### Electron affinity and ionisation energy of single layers

Here we look at 17 single layers. For each one, the electron affinity and ionisation energy were computed with LDA, using VASP, and the results are collected in the table. The structures used here were relaxed beforehand with PBE+D3(BJ), another method.

```
crystal    electron affinity (eV)  ionisation energy (eV)
BiSbTe2Se                   4.678                     5.4
PbO                         2.470                     5.1
SiGeP2                      4.225                     5.8
As2Se3                      4.090                     5.4
Y2Se3                       4.959                     6.9
Bi3SbTe6                    4.631                     5.5
As2Te3                      4.351                     5.0
BiSb3Te6                    4.517                     5.3
Sn2SeS3                     5.557                     6.6
In4Te2SeS                   4.561                     5.9
As2S3                       4.083                     6.0
MoS2                        4.359                     6.2
LiPH2O2                     1.159                     6.4
Ge2AsP                      4.118                     5.6
Bi2Te2S                     4.714                     5.6
MgAl2H8                     3.428                     7.8
Hf4Se3S5                    5.475                     6.1
```

For ionisation energy, the table runs from 5.0 eV for As2Te3 up to 7.8 eV for MgAl2H8. If you look for a link between electron affinity and ionisation energy here, you will not find a clear one. For As2Te3, the electron affinity is 4.351 eV and the ionisation energy is 5.0 eV. For MoS2, the electron affinity is 4.359 eV, close to that of As2Te3, but the ionisation energy is 6.2 eV.